Calculations with PBE in GPAW have now been completed for 7 point defects in crystals that contain silicon, and the table presents the resulting density of states near the Fermi level, substitution energy and change in volume per atom.

| crystal | crystal structure | defect | DOS within 0.4 eV of the Fermi level (states/eV per atom) | substitution energy (eV) | change in volume (%) |
|---|---|---|---|---|---|
| Ti2SiGe | Pmmm | As-doped, cell of 32 atoms | 0.65 | -0.34 | 1.3 |
| Si2GeC | Pmm2 | Ga-doped, cell of 32 atoms | 0.18 | -0.18 | -0.5 |
| W3MoSi8 | Pmmm | Al-doped, cell of 24 atoms | 0.18 | 0.12 | 0.6 |
| WSiGe | I4mm | Zn-doped, cell of 27 atoms | 0.25 | 0.20 | -0.1 |
| Si3Ge | R-3 | Sb-doped, cell of 32 atoms | 0.19 | 0.48 | 1.5 |
| NbSiAs | P4/nmm | In-doped, cell of 24 atoms | 0.28 | 2.06 | 2.5 |
| CoNi2RuSi8 | P2/m | Zn-doped, cell of 24 atoms | 0.29 | 2.41 | 2.9 |

A larger change in volume per atom is, for the most part, accompanied by a higher substitution energy. One departure from the trend concerns As-doped Ti2SiGe and Zn-doped WSiGe. With a change in volume per atom of 1.3 %, As-doped Ti2SiGe lies above Zn-doped WSiGe at -0.1 %, but its substitution energy, -0.34 eV, is lower than that of Zn-doped WSiGe, 0.20 eV. For the 4 entries that contain germanium, the mean change in volume per atom amounts to 0.6 %, as against 2.0 % for the remainder. Among all entries, the change in volume per atom is largest for Zn-doped CoNi2RuSi8, with 2.9 %, and smallest for Ga-doped Si2GeC, with -0.5 %.

The defect energies are stated for neutral defects, with atoms exchanged with the pure elements.